The table contains 6 sheets that contain bismuth. For each crystal it shows the band gap and effective electron mass, calculated with rVV10 in the unnamed plane-wave code.

```
crystal             form  band gap (eV)  electron mass (mₑ)
GeBiTe3     single layer           0.90                0.11
SiBiTe3         2 layers           0.91                0.11
Bi3SbTe5Se  single layer           0.82                0.09
BiSbTeSe2       2 layers           0.48                0.09
Bi3SbTe6        3 layers           0.38                0.08
Bi2Te3          2 layers           0.45                0.07
```

As a rule of thumb for this table, the larger the band gap, the larger the effective electron mass. Not every pair of crystals follows it. The tendency does not hold for Bi2Te3 and Bi3SbTe6. For Bi2Te3, the band gap is 0.45 eV and the effective electron mass is 0.07 mₑ. For Bi3SbTe6, they are 0.38 eV and 0.08 mₑ. So Bi2Te3 has the larger band gap but the smaller effective electron mass. The largest band gap in the table belongs to SiBiTe3 (0.91 eV), and the smallest to Bi3SbTe6 (0.38 eV).